Each row of the table is one of 11 crystals that contain oxygen. The columns give the band gap, mean nearest-neighbour distance and density. These are results of PBE calculations in VASP. The results here use PBE. It usually overestimates volumes slightly, which makes densities slightly too low.

```
crystal,structure,band gap (eV),mean nearest-neighbour distance (Å),density (g/cm³)
Sr2Cl2O,Cmmm,3.4,2.7245,3.5
Ba2HfTiO6,P4mm,2.4,2.1588,7.0
NbInO4,I-4m2,1.9,2.0351,5.2
BaSrTi2O6,R-3m,1.7,2.1518,5.5
Ga3In5O12,P1,1.1,2.0405,7.0
MoTeO6,I4/m,0.6,1.9036,4.9
EuCO3,R3m,0.4,1.5509,5.3
Co3BiO8,R-3m,0.0,1.9139,5.8
MnBiO3,R3m,0.0,2.0236,8.0
Li8IrO6,P6_3cm,0.0,1.9403,3.9
Ge3PbO8,Cmmm,0.0,1.9399,7.0
```

The mean nearest-neighbour distance ranges from 1.5509 Å for EuCO3 to 2.7245 Å for Sr2Cl2O. Crystals with a larger mean nearest-neighbour distance mostly have a larger band gap as well.

An exception is MnBiO3. Its mean nearest-neighbour distance of 2.0236 Å is larger than the 1.9036 Å of MoTeO6. Its band gap of 0.0 eV is smaller than the 0.6 eV of MoTeO6. NbInO4 (2.0351 Å) and MnBiO3 (2.0236 Å) are close in mean nearest-neighbour distance. In band gap they are far apart, at 1.9 eV and 0.0 eV.